Crystals that contain phosphorus: minimum optical phonon frequency, Poisson's ratio and volume per atom

This entry gives minimum optical phonon frequency, Poisson's ratio and volume per atom for 17 crystals that contain phosphorus. The values come from SevenNet-l3i5 calculations in SevenNet.

| crystal | structure | min. optical phonon at Γ (cm⁻¹) | Poisson's ratio | volume per atom (Å³) |
|---|---|---|---|---|
| Ta2Nb3P5 | C2/m | -74.2 | 0.40 | 16.314 |
| In3AuP2Te2 | P-4m2 | 18.3 | 0.35 | 30.340 |
| GaInBiP | Cm | 27.9 | 0.32 | 29.506 |
| In2SbP | R3m | 45.5 | 0.31 | 31.604 |
| CdGeAsP | R3m | 51.3 | 0.34 | 25.664 |
| CdPbP2 | P-4m2 | 53.3 | 0.32 | 28.437 |
| In2SbP | P-4m2 | 56.0 | 0.30 | 31.359 |
| In2AsP | P-4m2 | 61.9 | 0.28 | 28.036 |
| Ga4In4As3P5 | Cm | 65.7 | 0.25 | 24.653 |
| Al4As3P | Amm2 | 74.7 | 0.30 | 22.721 |
| Al4As3P | Cm | 81.1 | 0.30 | 22.730 |
| Al4As3P | Pmm2 | 84.5 | 0.30 | 22.718 |
| Li6AsPO8 | P23 | 85.6 | 0.26 | 10.346 |
| GaInP2 | P-4m2 | 94.7 | 0.25 | 23.539 |
| Al3P2N | I-4m2 | 134.8 | 0.29 | 16.346 |
| AlB5P6 | Cm | 177.4 | 0.28 | 12.673 |
| B4P3N | P-43m | 343.4 | 0.19 | 10.176 |

There is a tendency here. Crystals with a higher minimum optical phonon frequency usually have a lower Poisson's ratio. Al3P2N goes against this: its minimum optical phonon frequency is higher than that of Ga4In4As3P5 (134.8 cm⁻¹ against 65.7 cm⁻¹), yet its Poisson's ratio is higher (0.29 against 0.25). Some frequencies below may be negative. These are imaginary frequencies, and they mean the structure is not stable in this form. Some of these crystals exist only on paper. Calculations of this kind cannot tell which ones can be made.